## Maximum gap near the Fermi level and distance to the site's neighbours of point defects in crystals that contain indium: calculated values

Below are the maximum gap near the Fermi level and distance to the site's neighbours of 14 point defects in crystals that contain indium, all calculated with PBEsol using Quantum ESPRESSO 7.5.

```json
[
  {"crystal": "InAs", "crystal structure": "zinc blende", "defect": "Se-doped, cell of 32 atoms", "max. gap near the Fermi level (eV)": 0.4, "mean distance to neighbours (Å)": 2.665},
  {"crystal": "Sc3In2N5", "crystal structure": "R-3m", "defect": "20% S", "max. gap near the Fermi level (eV)": 0.3, "mean distance to neighbours (Å)": 2.630},
  {"crystal": "YSc3InN5", "crystal structure": "I4mm", "defect": "Ba-doped, cell of 50 atoms", "max. gap near the Fermi level (eV)": 0.3, "mean distance to neighbours (Å)": 2.546},
  {"crystal": "In2CdO4", "crystal structure": "spinel", "defect": "P-doped, cell of 28 atoms", "max. gap near the Fermi level (eV)": 0.2, "mean distance to neighbours (Å)": 2.502},
  {"crystal": "InCu7O4", "crystal structure": "P2/m", "defect": "F-doped, cell of 24 atoms", "max. gap near the Fermi level (eV)": 0.3, "mean distance to neighbours (Å)": 2.439},
  {"crystal": "Sc3AlIn2N6", "crystal structure": "Cm", "defect": "8.33% O", "max. gap near the Fermi level (eV)": 1.3, "mean distance to neighbours (Å)": 2.302},
  {"crystal": "InN", "crystal structure": "zinc blende", "defect": "Pb-doped, cell of 32 atoms", "max. gap near the Fermi level (eV)": 0.2, "mean distance to neighbours (Å)": 2.212},
  {"crystal": "Sc2Al2InN5", "crystal structure": "R-3m", "defect": "12.5% Zr", "max. gap near the Fermi level (eV)": 1.2, "mean distance to neighbours (Å)": 2.211},
  {"crystal": "Al7InN8", "crystal structure": "P3m1", "defect": "14.3% Cd", "max. gap near the Fermi level (eV)": 1.1, "mean distance to neighbours (Å)": 2.182},
  {"crystal": "AlGa2InO6", "crystal structure": "R3", "defect": "Sn-doped, cell of 40 atoms", "max. gap near the Fermi level (eV)": 2.4, "mean distance to neighbours (Å)": 2.168},
  {"crystal": "Sc2GaInN4", "crystal structure": "P3m1", "defect": "Sn-doped, cell of 32 atoms", "max. gap near the Fermi level (eV)": 1.2, "mean distance to neighbours (Å)": 2.151},
  {"crystal": "MgAlInO4", "crystal structure": "Imma", "defect": "Ge-doped, cell of 28 atoms", "max. gap near the Fermi level (eV)": 2.1, "mean distance to neighbours (Å)": 2.044},
  {"crystal": "InF3", "crystal structure": "R-3c", "defect": "Mg-doped, −1.5% biaxial strain in the (0001) plane, cell of 32 atoms", "max. gap near the Fermi level (eV)": 4.3, "mean distance to neighbours (Å)": 1.987},
  {"crystal": "GaInO3", "crystal structure": "R3c", "defect": "Ge-doped, cell of 40 atoms", "max. gap near the Fermi level (eV)": 1.5, "mean distance to neighbours (Å)": 1.950}
]
```

- Where the distance to the site's neighbours is larger, the maximum gap near the Fermi level is mostly smaller.
- Against this trend, Se-doped InAs has a maximum gap near the Fermi level of 0.4 eV, which is larger than the 0.2 eV of Pb-doped InN, although its distance to the site's neighbours of 2.665 Å is larger than the 2.212 Å of Pb-doped InN.
- The largest distance to the site's neighbours in the table belongs to Se-doped InAs (2.665 Å), the smallest to Ge-doped GaInO3 (1.950 Å).